# Calculated lattice parameter a and density of crystals with the rock-salt structure

Below are 9 crystals with the rock-salt structure with their lattice parameter a and density, all calculated with PBE0 using VASP.

```
crystal  a (Å)  density (g/cm³)
AlN      4.031             4.16
CdS      5.464             5.88
GaAs     5.318             6.39
CdSe     5.698             6.87
PbTe     6.506             8.08
PbSe     6.170             8.10
InPd     5.413             9.26
HfB      4.814            11.27
PtSe     5.230            12.73
```

At 6.506 Å, the lattice parameter a of PbTe is the largest. At 4.031 Å, that of AlN is the smallest. Sorting by density does not sort the crystals by lattice parameter a in any clear way.